Volume per atom and maximum atomic spin moment of crystals that contain bismuth

Below you'll find the volume per atom and maximum atomic spin moment of 9 crystals that contain bismuth. Everything was calculated in VASP at the PBE level. The mean atomic mass is fixed by the formula alone and isn't an output of the calculations.

\begin{tabular}{lrrrr}
\hline
crystal & structure & volume per atom (Å³) & mean atomic mass (u) & max. spin moment of an atom (μB) \\
\hline
CaNi2BiSb & P4/nmm & 21.2 & 98 & 0.00 \\
DyBi2IO4 & P4/mmm & 19.0 & 96 & 4.82 \\
V5Bi4Sb5 & P4/n & 21.8 & 121 & 0.00 \\
Na2Fe5Bi & Cmcm & 17.7 & 67 & 2.63 \\
Cr2CdBi & Fmmm & 20.5 & 106 & 3.36 \\
Ta5FeBi3 & P6\_3/mcm & 19.9 & 176 & 0.00 \\
Fe3Bi3S8 & R-3m & 23.1 & 75 & 3.54 \\
BaNiBi & Pnma & 26.9 & 135 & 0.00 \\
Fe4BiP & P4mm & 14.4 & 77 & 2.55 \\
\hline
\end{tabular}

Crystals with a higher mean atomic mass mostly have a smaller maximum atomic spin moment. It doesn't hold for DyBi2IO4 compared with Na2Fe5Bi. Its mean atomic mass is higher (96 u against 67 u), yet its maximum atomic spin moment, at 4.82 μB, is larger than that of Na2Fe5Bi, at 2.63 μB.